## Table of surface energy and mean nearest-neighbour distance: films with (001) faces

For 16 films with (001) faces, the surface energy and mean nearest-neighbour distance below were computed with r2SCAN using VASP.

```
crystal,crystal structure,film,surface energy (J/m²),mean nearest-neighbour distance (Å)
In(001),I-43d,5.6 Å,0.4,3.0484
Au8Pt(001),I4/mmm,8.1 Å,1.2,2.8286
Rb2CuBr2Cl2(001),Cmce,3.6 Å,0.2,2.5809
Na4ZnCdS4(001),I222,16.3 Å,0.3,2.5492
PtSi(001),Pnma,5.9 Å,1.6,2.3986
PdAs2(001),Pa-3,6.0 Å,0.8,2.3966
OsSi(001),P2_13,9.6 Å,2.9,2.3697
RbBSe3(001),P2_1/c,5.9 Å,0.2,2.2818
HfTa2C3(001),I4/mmm,13.5 Å,1.7,2.1964
AlMoB(001),Cmcm,6.2 Å,2.9,2.1568
Sc2AlN3(001),C2/m,17.7 Å,2.2,2.0850
LiScO2(001),P4_12_12,9.9 Å,1.3,1.9285
YNbO4(001),P2/c,5.3 Å,1.0,1.9237
NaReO4(001),I4_1/a,8.7 Å,0.2,1.8629
CsClO4(001),F-43m,12.1 Å,0.1,1.7561
Al2Ge2O7(001),C2/c,9.1 Å,1.4,1.7419
```

No clear link between surface energy and mean nearest-neighbour distance appears in these values. Mean surface energy: 2.2 J/m² for the 3 crystals that contain aluminium, 0.9 J/m² for the rest.